**Table of lattice parameter a and shear modulus for crystals of space group P-4m2 that contain phosphorus**

The table lists the lattice parameter a and shear modulus of 8 crystals of space group P-4m2 that contain phosphorus, calculated with PET-OMAD-S+D3(BJ) in UPET.

| crystal | a (Å) | shear modulus (GPa) |
|---|---|---|
| Ga2AsP | 3.88 | 39.8 |
| In2AsP | 4.19 | 27.8 |
| Al2AsP | 3.91 | 38.2 |
| AlGa3P4 | 3.82 | 44.3 |
| GaInP2 | 3.95 | 34.4 |
| AlIn3P4 | 4.04 | 32.4 |
| AlB3P4 | 3.28 | 86.3 |
| GaAlP2 | 3.82 | 43.6 |

Shear modulus ranges from 27.8 GPa for In2AsP to 86.3 GPa for AlB3P4. Crystals with a higher shear modulus mostly have a smaller lattice parameter a. In the series Al2AsP 38.2 GPa, Ga2AsP 39.8 GPa, In2AsP 27.8 GPa, the shear modulus shows no steady trend down the group.